For 13 crystals that contain lutetium, the table gives the density and mean nearest-neighbour distance as obtained from PET-OMAD-S calculations carried out with UPET. Unlike the other columns, the mean atomic mass needs no calculation. It is fixed by the formula alone.

```
crystal    structure  mean atomic mass (u)  density (g/cm³)  mean nearest-neighbour distance (Å)
LuVO4         I4_1/a                    48             7.09                                1.821
LaLuV2O8       I-4m2                    45             5.30                                1.821
LuAlGa2O6         Cm                    44             6.37                                1.861
LuNbO4          P2/c                    55             7.57                                1.958
LuTa3O9       P2_1/m                    66             8.89                                1.960
LuGaO3      P6_3/mmc                    59             8.16                                1.995
Lu2O3          P-3m1                    80            10.73                                2.218
LuN2        fluorite                    68             9.33                                2.272
LuNi2Si2      I4/mmm                    70             8.20                                2.409
LiLu2AgS4         Pm                    74             5.88                                2.473
LuWAs3          R-3c                   117             9.47                                2.568
CsLuS2      P6_3/mmc                    93             5.76                                2.878
LuInAg2      Heusler                   126            10.58                                2.954
```

There is a general tendency in the table for the mean nearest-neighbour distance to be larger when the mean atomic mass is higher. The trend does not hold for Lu2O3 and LuNi2Si2. With 80 u, Lu2O3 has the higher mean atomic mass (against 70 u for LuNi2Si2), but its mean nearest-neighbour distance is smaller: 2.218 Å against 2.409 Å.